This section treats 11 crystals of three elements. The table gives their shear modulus, volume per atom and formation energy, each computed with PET-MAD-S 1.6+D3(BJ) in UPET 0.3.1.

```
crystal                shear modulus (GPa)  volume per atom (Å³)  formation energy (eV/atom)
TaRuBi (half-Heusler)                   57                 20.02                       -0.11
Sb4Te5Se (C2/m)                         18                 31.95                       -0.18
Sb2Te2Se (Cm)                           18                 31.09                       -0.19
Sn4Se3S5 (P3m1)                         22                 24.09                       -0.53
Ga2SeS (P-3m1)                          22                 22.85                       -0.76
HfPtSe4 (P2/m)                          20                 23.13                       -0.90
Zn3CdS4 (P3m1)                          26                 20.62                       -0.98
Na4SeS (Pmmn)                           18                 23.68                       -1.32
Sc2InN3 (Immm)                         132                 11.63                       -1.53
Hf2Se3S (Cm)                            22                 24.54                       -1.63
Ba3CaBr8 (Pm-3m)                         9                 35.52                       -2.68
```

The table shows a general tendency for the shear modulus to drop as the volume per atom grows. Sn4Se3S5 and HfPtSe4 depart from the trend. With a volume per atom of 24.09 Å³, Sn4Se3S5 exceeds HfPtSe4 (23.13 Å³), yet the shear modulus of Sn4Se3S5, 22 GPa, is higher than that of HfPtSe4, 20 GPa.